Crystals of space group Imm2 compared by mean nearest-neighbour distance and Fermi velocity

Values: mean nearest-neighbour distance and Fermi velocity of 6 crystals of space group Imm2, obtained from PBEsol calculations run in the unnamed plane-wave code.

```json
[
  {"crystal": "HfMoAs2", "mean nearest-neighbour distance (Å)": 2.5737, "mean Fermi velocity (×10⁵ m/s)": 3.184},
  {"crystal": "VMoN2", "mean nearest-neighbour distance (Å)": 2.0989, "mean Fermi velocity (×10⁵ m/s)": 4.120},
  {"crystal": "WMoC2", "mean nearest-neighbour distance (Å)": 2.1843, "mean Fermi velocity (×10⁵ m/s)": 5.472},
  {"crystal": "WMoN2", "mean nearest-neighbour distance (Å)": 2.1539, "mean Fermi velocity (×10⁵ m/s)": 6.003},
  {"crystal": "VNiCu", "mean nearest-neighbour distance (Å)": 2.4838, "mean Fermi velocity (×10⁵ m/s)": 3.542},
  {"crystal": "Nb2TeC", "mean nearest-neighbour distance (Å)": 2.4181, "mean Fermi velocity (×10⁵ m/s)": 4.281}
]
```

The mean nearest-neighbour distance ranges from 2.0989 Å for VMoN2 to 2.5737 Å for HfMoAs2. In most pairs of crystals, the one with the higher Fermi velocity has the smaller mean nearest-neighbour distance. WMoC2 goes against this: its Fermi velocity is higher than that of VMoN2 (5.472 ×10⁵ m/s against 4.120 ×10⁵ m/s), yet its mean nearest-neighbour distance is larger (2.1843 Å against 2.0989 Å).